# Crystals that contain arsenic: effective electron mass and effective hole mass

I ran PBE calculations in FLEUR on 7 crystals that contain arsenic to get their effective electron mass and effective hole mass. The table gives the results. I used structures relaxed with PBEsol as input for these calculations.

| crystal | electron mass (mₑ) | hole mass (mₑ) |
|---|---|---|
| RbLuAsI (R3m) | 0.72 | 0.792 |
| Al2Ga2SbAs3 (P-4m2) | 0.07 | 0.136 |
| Na2SnAs2S6 (P-3) | 0.39 | 1.097 |
| MgSiAs2 (I-42d) | 0.35 | 0.226 |
| Li3As (P6_3/mmc) | 0.29 | 0.497 |
| Li3As (P6/mmm) | 0.39 | 0.582 |
| Al2SbAs (P3m1) | 0.11 | 0.229 |

The effective electron mass ranges from 0.07 mₑ for Al2Ga2SbAs3 to 0.72 mₑ for RbLuAsI. As a rule, a larger effective hole mass goes with a larger effective electron mass in this table. An exception I find is Na2SnAs2S6, whose effective hole mass (1.097 mₑ) is larger than that of RbLuAsI (0.792 mₑ) while its effective electron mass (0.39 mₑ) is smaller than that of RbLuAsI (0.72 mₑ).